For 15 crystals of space group Imm2, the maximum atomic spin moment, formation energy and density of states near the Fermi level were determined by calculation. The method was PBEsol and the code was VASP.

```
crystal,max. spin moment of an atom (μB),formation energy (eV/atom),DOS within 0.2 eV of the Fermi level (states/eV per atom)
Zn2CuO3,0.5,-1.0882,0.60
ZrNbVN3,0.9,-1.4076,0.53
KYCoO3,0.9,-2.0121,0.55
V4Mn4N,0.9,-0.3262,0.98
Fe3CoB4,1.5,-0.4472,0.62
Ta2CrCN2,1.5,-0.7866,0.40
Co2NiCu2,1.6,0.1233,1.07
FeCoTe2,1.6,-0.0627,0.90
CoCu3Pt3,1.7,0.0453,1.17
TaNbCrC3,2.0,-0.3493,0.43
Zn2CrGe2,2.0,0.2307,0.36
HfTiCrN3,2.2,-1.4827,0.35
TaNbCrN3,2.4,-0.9633,0.56
KYCrO3,2.7,-2.1937,0.43
LaSmPt2Rh2,5.4,-0.8559,2.08
```

For the crystals listed, knowledge of the density of states near the Fermi level gives little indication of the maximum atomic spin moment. Across the table, the maximum atomic spin moment spans from 0.5 μB in Zn2CuO3 up to 5.4 μB in LaSmPt2Rh2.